The table lists the surface energy, work function and mean nearest-neighbour distance of 11 films that contain lithium. All values were calculated with PBEsol in SIESTA.

```json
[
  {"crystal": "LiIn(110)", "crystal structure": "CsCl type", "film": "9.4 Å", "surface energy (J/m²)": 0.59, "work function (eV)": 3.20, "mean nearest-neighbour distance (Å)": 2.955},
  {"crystal": "Li2F(11-20)", "crystal structure": "CdI2 type", "film": "5.8 Å", "surface energy (J/m²)": 0.60, "work function (eV)": 1.93, "mean nearest-neighbour distance (Å)": 1.889},
  {"crystal": "LiAg3(10-10)", "crystal structure": "P6_3/mmc", "film": "9.8 Å", "surface energy (J/m²)": 1.11, "work function (eV)": 4.18, "mean nearest-neighbour distance (Å)": 2.772},
  {"crystal": "LiCd(111)", "crystal structure": "Fd-3m", "film": "15.3 Å", "surface energy (J/m²)": 1.39, "work function (eV)": 3.43, "mean nearest-neighbour distance (Å)": 2.805},
  {"crystal": "Li2CuO2(010)", "crystal structure": "Immm", "film": "3.7 Å", "surface energy (J/m²)": 0.83, "work function (eV)": 2.84, "mean nearest-neighbour distance (Å)": 1.903},
  {"crystal": "LiAg2(0001)", "crystal structure": "P-3m1", "film": "20.6 Å", "surface energy (J/m²)": 0.94, "work function (eV)": 3.97, "mean nearest-neighbour distance (Å)": 2.718},
  {"crystal": "LiTiO2(110)", "crystal structure": "P4/mmm", "film": "8.4 Å", "surface energy (J/m²)": 1.00, "work function (eV)": 2.45, "mean nearest-neighbour distance (Å)": 1.977},
  {"crystal": "LiCuPd2(110)", "crystal structure": "Heusler", "film": "8.5 Å", "surface energy (J/m²)": 1.58, "work function (eV)": 4.36, "mean nearest-neighbour distance (Å)": 2.527},
  {"crystal": "LiIn2Ru(110)", "crystal structure": "Heusler", "film": "4.5 Å", "surface energy (J/m²)": 1.10, "work function (eV)": 3.68, "mean nearest-neighbour distance (Å)": 2.732},
  {"crystal": "Li2AgSn(110)", "crystal structure": "F-43m", "film": "7.0 Å", "surface energy (J/m²)": 0.94, "work function (eV)": 3.79, "mean nearest-neighbour distance (Å)": 2.714},
  {"crystal": "CaLiMg2(110)", "crystal structure": "P4/mmm", "film": "5.1 Å", "surface energy (J/m²)": 0.67, "work function (eV)": 2.08, "mean nearest-neighbour distance (Å)": 3.097}
]
```

The table shows a tendency. The work function mostly grows with the surface energy. LiCd(111) and LiAg2(0001) go against this tendency. The surface energy of LiCd(111) is higher, at 1.39 J/m² against 0.94 J/m². Yet its work function is smaller, at 3.43 eV against 3.97 eV. Consider the 3 crystals that contain silver. Their work function has a mean of 3.98 eV. The other crystals have a mean work function of 3.00 eV.